The following table collects mean nearest-neighbour distance and band gap for 8 films that contain antimony. These are calculated values, obtained with r2SCAN using the unnamed code.

| crystal | crystal structure | film | mean nearest-neighbour distance (Å) | band gap (eV) |
|---|---|---|---|---|
| CaSb2O6(11-20) | P-31m | 8.0 Å | 1.9827 | 2.36 |
| InB3Sb2P2(11-20) | R3m | 9.3 Å | 2.1152 | 0.55 |
| Ga6Sb2AsP3(100) | C2 | 12.3 Å | 2.4108 | 1.11 |
| In5Sb3N2(110) | – | 12 Å, N at the surface | 2.4200 | 0.00 |
| AlGa2SbAs2(11-20) | P3m1 | 10.3 Å | 2.4728 | 0.91 |
| In6SbAs2P3(10-10) | P31m | 19.5 Å | 2.5841 | 0.85 |
| PaSb2(100) | P4/nmm | 6.4 Å | 3.0450 | 0.00 |
| ThSb(001) | rock salt | 12.6 Å | 3.1543 | 0.00 |

The mean nearest-neighbour distance ranges from 1.9827 Å for CaSb2O6(11-20) to 3.1543 Å for ThSb(001). Crystals with a larger band gap tend to have a smaller mean nearest-neighbour distance. AlGa2SbAs2(11-20) and InB3Sb2P2(11-20) are one example that goes against this tendency. AlGa2SbAs2(11-20) has the larger band gap (0.91 eV against 0.55 eV), but its mean nearest-neighbour distance is larger: 2.4728 Å against 2.1152 Å.